**Computed density of states near the Fermi level, substitution energy, change in volume per atom and distance to the site's neighbours of point defects in crystals that contain silicon**

We calculated the density of states near the Fermi level, substitution energy, change in volume per atom and distance to the site's neighbours of 9 point defects in crystals that contain silicon. The method was PBEsol, and the program was the unnamed code. The results are in the table.

```
crystal   crystal structure                                                               defect  DOS within 0.4 eV of the Fermi level (states/eV per atom)  substitution energy (eV)  change in volume (%)  mean distance to neighbours (Å)
TiTaSi4                Amm2                                           Mo-doped, cell of 30 atoms                                                       0.42                     1.419                   0.2                            2.638
TaW2Si6                C2/m                                           Hf-doped, cell of 45 atoms                                                       0.23                     0.314                   0.6                            2.683
ThOs2Si2             I4/mmm                                           Au-doped, cell of 25 atoms                                                       0.45                     0.545                   0.7                            2.522
WSi2                 I4/mmm                                           Nb-doped, cell of 48 atoms                                                       0.18                     2.859                   1.3                            2.673
AlCo2Si2              P-3m1                                           Ga-doped, cell of 45 atoms                                                       0.37                     0.677                   0.6                            2.582
CoSi2              fluorite                                           Al-doped, cell of 24 atoms                                                       0.39                     0.361                   1.0                            2.359
Ti8Si7Ge               Pmmm                                           Ga-doped, cell of 32 atoms                                                       0.59                     0.228                   0.2                            2.738
Ti3VSi4                Pmmm                                           Zr-doped, cell of 32 atoms                                                       0.64                     0.258                   1.5                            2.802
Ti3MoSi4               Pmmm  Fe-doped, −1.5% biaxial strain in the (010) plane, cell of 32 atoms                                                       0.65                     0.299                  −1.5                            2.668
```

A higher density of states near the Fermi level generally went with a lower substitution energy. This was a tendency, not a strict rule. An exception appeared with Mo-doped TiTaSi4. Its density of states near the Fermi level of 0.42 states/eV per atom exceeded the 0.23 states/eV per atom of Hf-doped TaW2Si6. Its substitution energy of 1.419 eV was nonetheless higher than that of Hf-doped TaW2Si6, which was 0.314 eV. Of all the crystals, Nb-doped WSi2 reached the highest substitution energy: 2.859 eV. Ga-doped Ti8Si7Ge had the lowest substitution energy: 0.228 eV.